Worked example: mean nearest-neighbour distance and degree of spin polarisation near the Fermi level of crystals of space group P-6m2

We start from 9 crystals of space group P-6m2. For each of them the table gives the mean nearest-neighbour distance and degree of spin polarisation near the Fermi level, calculated at the PBE level with VASP 6.6.1.

```
crystal    mean nearest-neighbour distance (Å)  degree of spin polarisation (%)
MgTiCu2O4                               2.0159                            24.31
Fe2GeP                                  2.3069                            37.33
InCo4Ge                                 2.4285                            65.72
FeNi9                                   2.4908                            79.54
Cr2SbP                                  2.4947                            15.53
Co5Pd3                                  2.5238                            57.42
Mn6AlSn                                 2.5332                             0.97
V6CoCu                                  2.5763                             3.25
InCo3AgBi                               2.6374                            64.06
```

No crystal in the table exceeds InCo3AgBi in mean nearest-neighbour distance (2.6374 Å), and none falls below MgTiCu2O4 (2.0159 Å). The degree of spin polarisation near the Fermi level does not follow the mean nearest-neighbour distance in any recognisable way in this set. FeNi9 (2.4908 Å) and Cr2SbP (2.4947 Å) are close in mean nearest-neighbour distance, yet they stand well apart in degree of spin polarisation near the Fermi level, at 79.54 % and 15.53 %.